The following table covers 10 crystals of space group Pm. Their mean nearest-neighbour distance and density are not measured values but results of PET-OMat-S calculations that I carried out with UPET 0.3.1. The column of mean atomic masses is derived from the formulas alone.

| crystal | mean nearest-neighbour distance (Å) | mean atomic mass (u) | density (g/cm³) |
|---|---|---|---|
| Al9In3S14 | 2.4228 | 39.9 | 3.227 |
| ZnBe2Al2Pd | 2.3378 | 40.6 | 4.653 |
| Al3In5Sb6P2 | 2.6332 | 90.5 | 4.814 |
| Si4Ge6SnPb | 2.4522 | 72.8 | 4.876 |
| Ti4Nb4Si5Ge3 | 2.6084 | 57.6 | 5.974 |
| CoRuSiGe | 2.3856 | 65.2 | 8.004 |
| NiPd3Ir4Si5Ge3 | 2.4317 | 94.1 | 10.402 |
| Ni3Pt5Si6Ge2 | 2.3802 | 91.6 | 10.424 |
| Co2Pt2SiSn3 | 2.5164 | 111.5 | 10.449 |
| Ta3AgW4 | 2.7505 | 173.3 | 16.923 |

The density ranges from 3.227 g/cm³ for Al9In3S14 to 16.923 g/cm³ for Ta3AgW4. A higher density usually goes together with a higher mean atomic mass in this table. The tendency does not hold for Ti4Nb4Si5Ge3 and Al3In5Sb6P2. The density is 5.974 g/cm³ for Ti4Nb4Si5Ge3 and 4.814 g/cm³ for Al3In5Sb6P2, so it is higher for Ti4Nb4Si5Ge3, whereas the mean atomic mass of Ti4Nb4Si5Ge3 (57.6 u) is lower than that of Al3In5Sb6P2 (90.5 u). The volume per atom of Al3In5Sb6P2 is 31.21 Å³, and that of Ti4Nb4Si5Ge3 is 16.01 Å³. This difference explains why Al3In5Sb6P2 is less dense than Ti4Nb4Si5Ge3 although its atoms are heavier. Crystals that contain aluminium, of which there are 3, average 4.231 g/cm³ in density, while the others average 9.579 g/cm³.